The maximum shift of a host atom and defect formation energy of 10 fluorine interstitials were calculated with SevenNet at the SevenNet-l3i5 level and are collected in the table.

```
crystal,crystal structure,defect,max. shift of a host atom (Å),defect formation energy (eV)
InN,rock salt,"F interstitial, cell of 33 atoms",1.64,0.2
RbKAl2F8,Cmmm,"F interstitial, cell of 25 atoms",1.38,0.8
MgF2,Imma,"F interstitial, cell of 25 atoms",1.14,-0.9
RbZn4As3,P4/mmm,"F interstitial, cell of 33 atoms",0.77,-2.4
Al2GaInO6,Cm,"F interstitial, cell of 31 atoms",0.74,-0.4
SiGe,Pmma,"F interstitial, +3% biaxial strain in the (010) plane, cell of 33 atoms",0.63,-1.4
SiGeO4,C222_1,"F interstitial, cell of 25 atoms",0.54,0.0
AlP,wurtzite,"F interstitial, cell of 37 atoms",0.31,-2.7
AlGa2P3,P3m1,"F interstitial, cell of 25 atoms",0.21,-2.3
Al3In5Sb6P2,Pm,"F interstitial, cell of 33 atoms",0.20,-2.9
```

The maximum shift of a host atom generally follows the defect formation energy: where one is higher, the other is usually larger. Compare the F interstitial in SiGeO4 and the F interstitial in RbZn4As3: 0.0 eV against -2.4 eV for the defect formation energy, but 0.54 Å against 0.77 Å for the maximum shift of a host atom, so the maximum shift of a host atom of the F interstitial in SiGeO4 is smaller despite its higher defect formation energy.

The 3 crystals that contain phosphorus have a mean maximum shift of a host atom of 0.24 Å, against 0.98 Å for the rest. At the top end, the F interstitial in InN reaches a maximum shift of a host atom of 1.64 Å, and at the bottom end the F interstitial in Al3In5Sb6P2 has 0.20 Å.